Each row of the table is one of 12 nitrogen-doped crystals, and the columns give the substitution energy and change in volume per atom. All values come from calculations with SevenNet-0, run in SevenNet.

| crystal | crystal structure | defect | substitution energy (eV) | change in volume (%) |
|---|---|---|---|---|
| SiC | P3m1 | N-doped, cell of 40 atoms | -1.511 | -0.45 |
| B13C2 | R-3m | N-doped, cell of 60 atoms | 1.665 | -0.06 |
| Ag2O | Pn-3m | N-doped, cell of 24 atoms | 2.759 | -0.61 |
| Zn2BiSbO6 | R-3 | N-doped, cell of 30 atoms | 3.774 | -0.91 |
| Ag2PdP2O7 | C2/c | N-doped, cell of 24 atoms | 3.804 | -2.60 |
| ZnSiO3 | C2/m | N-doped, cell of 30 atoms | 4.077 | 1.65 |
| TiO2 | P4_2/mnm | N-doped, cell of 24 atoms | 4.400 | 1.15 |
| MgZnCdO3 | P3m1 | N-doped, cell of 36 atoms | 4.490 | 0.15 |
| Na2SO4 | Fddd | N-doped, cell of 28 atoms | 4.642 | 1.62 |
| Ba2ZrTiO6 | Fm-3m | N-doped, cell of 40 atoms | 4.921 | 0.73 |
| Ba2ZrHfO6 | P4/mmm | N-doped, cell of 30 atoms | 5.152 | 0.78 |
| SiO2 | I-42d | N-doped, cell of 24 atoms | 5.349 | 2.89 |

The substitution energy ranges from -1.511 eV for N-doped SiC to 5.349 eV for N-doped SiO2. There is a tendency, with some exceptions, for the substitution energy to be higher in crystals where the change in volume per atom is larger. Compare N-doped ZnSiO3 with N-doped Ba2ZrTiO6. Although N-doped ZnSiO3 has the larger change in volume per atom (1.65 %, against 0.73 % for N-doped Ba2ZrTiO6), its substitution energy of 4.077 eV is lower than the 4.921 eV of N-doped Ba2ZrTiO6. The energies listed are for neutral defects. Atoms added or removed are exchanged with the pure elements.